**Maximum atomic spin moment and Fermi velocity calculated for crystals that contain manganese**

Using SIESTA 5.4.2, the maximum atomic spin moment and Fermi velocity of the 12 crystals that contain manganese collected in this table were computed with optB88-vdW.

\begin{tabular}{lrr}
\hline
crystal & max. spin moment of an atom (μB) & mean Fermi velocity (×10⁵ m/s) \\
\hline
MnGa (P4/mmm) & 2.505 & 5.06 \\
MnPt3 (Cu3Au type) & 3.887 & 3.92 \\
MnNi (CsCl type) & 3.455 & 3.56 \\
MnO (rock salt) & 4.380 & 3.55 \\
MnZn (CsCl type) & 2.815 & 2.98 \\
Mn2FePd (P4/mmm) & 3.298 & 2.71 \\
Mn2FeCo (P4/mmm) & 2.446 & 2.54 \\
Mn2FeNi (P4/mmm) & 2.967 & 2.47 \\
MnCo2Ni (P4/mmm) & 2.341 & 2.17 \\
Mn2PBr (P3m1) & 3.609 & 1.79 \\
Mn2SbBr (P3m1) & 3.415 & 1.43 \\
Mn2AsBr (P3m1) & 3.666 & 1.28 \\
\hline
\end{tabular}

No clear relation between the maximum atomic spin moment and the Fermi velocity is apparent in this table. A similar maximum atomic spin moment does not guarantee a similar Fermi velocity: MnNi and Mn2SbBr have 3.455 μB and 3.415 μB, respectively, but 3.56 ×10⁵ m/s and 1.43 ×10⁵ m/s.